## Crystals of space group P4_2/mmc that contain oxygen: shear modulus and formation energy

Using MACE and MACE-MPA-0, I worked out the shear modulus and formation energy of 9 crystals of space group P4_2/mmc that contain oxygen. The results are gathered in the table.

```
crystal     shear modulus (GPa)  formation energy (eV/atom)
BaSrHfSnO6                89.87                      −2.932
BaSrHfTiO6               101.43                      −3.376
BaSrHfPbO6                75.19                      −2.657
SrTiSnPbO6                86.94                      −2.396
BaSrTiRuO6                76.05                      −2.576
LaNbAlPbO6                66.84                      −2.671
BaSrZrPbO6                68.42                      −2.582
CuO                       26.76                      −0.721
KSrZrNbO6                 88.79                      −2.986
```

BaSrHfTiO6 has the highest shear modulus here (101.43 GPa), while CuO sits at the other end with 26.76 GPa. I see a general tendency for the formation energy to be lower when the shear modulus is higher. It is a tendency, not a law.

The tendency does not hold for SrTiSnPbO6 compared with LaNbAlPbO6. Although the shear modulus of SrTiSnPbO6 is higher (86.94 GPa against 66.84 GPa), its formation energy, −2.396 eV/atom, is higher than the −2.671 eV/atom of LaNbAlPbO6. Splitting the table in two, I get a mean shear modulus of 88.83 GPa for the 3 crystals that contain hafnium and of 68.97 GPa for the rest.